## Crystals that contain sulfur: minimum direct gaps

Calculations with HSE06 in VASP gave the minimum direct gaps of the 12 crystals that contain sulfur listed here. The crystal structures had been relaxed beforehand with PBE. The mean atomic mass came from the formula alone and needed no calculation.

```
crystal     structure  mean atomic mass (u)  minimum direct gap (eV)
KPS3             C2/m                    33                      2.9
Lu2CdS4        spinel                    84                      2.2
Zn2Pb2TeS3       P3m1                    96                      2.1
Ge5Te4S        I4/mmm                    91                      0.3
Be2TeS          P-4m2                    44                      2.4
MgHgS2          P-4m2                    72                      2.0
MgCdTeS          P3m1                    74                      1.5
PtS            P4_2/m                   114                      1.3
KInSO            Pmm2                    50                      1.4
Na3SI             R3m                    46                      3.5
ZnCd2S3          P3m1                    64                      2.2
InS              Pnnm                    73                      2.5
```

- Na3SI showed the largest minimum direct gap in the table (3.5 eV), while the smallest minimum direct gap, 0.3 eV, was found for Ge5Te4S.
- A larger minimum direct gap mostly went together with a lower mean atomic mass.
- Not every crystal followed this tendency. Lu2CdS4, with a minimum direct gap of 2.2 eV, had a larger minimum direct gap than KInSO (1.4 eV), yet its mean atomic mass of 84 u was higher than the 50 u of KInSO.